Calcium-doped crystals that contain oxygen compared by distance to the site's neighbours and change in volume per atom

The table below lists the distance to the site's neighbours and change in volume per atom of 11 calcium-doped crystals that contain oxygen, all calculated with PBEsol in VASP 6.6.1.

\begin{tabular}{lrrrr}
\hline
crystal & crystal structure & defect & mean distance to neighbours (Å) & change in volume (\%) \\
\hline
LiCoO2 & R-3m & Ca-doped, cell of 28 atoms & 2.207 & 5.82 \\
Na3CuO2 & Ibam & Ca-doped, cell of 24 atoms & 2.293 & 4.14 \\
LiNbO2 & P6\_3/mmc & Ca-doped, cell of 32 atoms & 2.219 & 3.66 \\
LiTaO3 & R3c & Ca-doped, cell of 40 atoms & 2.384 & 3.55 \\
MgO & rock salt & Ca-doped, cell of 54 atoms & 2.220 & 1.87 \\
BaNaSrClO6 & F-43m & Ca-doped, cell of 40 atoms & 2.230 & 1.76 \\
LuYO3 & P-3m1 & Ca-doped, cell of 30 atoms & 2.428 & 1.32 \\
LuH3O3 & P6\_3 & Ca-doped, cell of 28 atoms & 2.540 & 1.19 \\
SrTiO3 & I4/mcm & Ca-doped, cell of 40 atoms & 2.727 & -0.70 \\
SrHfO3 & I4/mcm & Ca-doped, cell of 30 atoms & 2.666 & -0.90 \\
KCoO2 & P4/nmm & Ca-doped, cell of 32 atoms & 2.379 & -2.64 \\
\hline
\end{tabular}

A larger change in volume per atom mostly goes with a smaller distance to the site's neighbours in this table, although the trend is not strict. Not all crystals follow this pattern. The change in volume per atom is larger for Ca-doped LuH3O3 (1.19 %) than for Ca-doped KCoO2 (-2.64 %), whereas the distance to the site's neighbours of Ca-doped LuH3O3 (2.540 Å) is larger than that of Ca-doped KCoO2 (2.379 Å). Taking the 3 crystals that contain lithium on their own, their change in volume per atom averages 4.34 %. For the remaining crystals the mean is 0.76 %. Of all the crystals in the table, Ca-doped LiCoO2 has the largest change in volume per atom at 5.82 %, while Ca-doped KCoO2 has the smallest change in volume per atom at -2.64 %.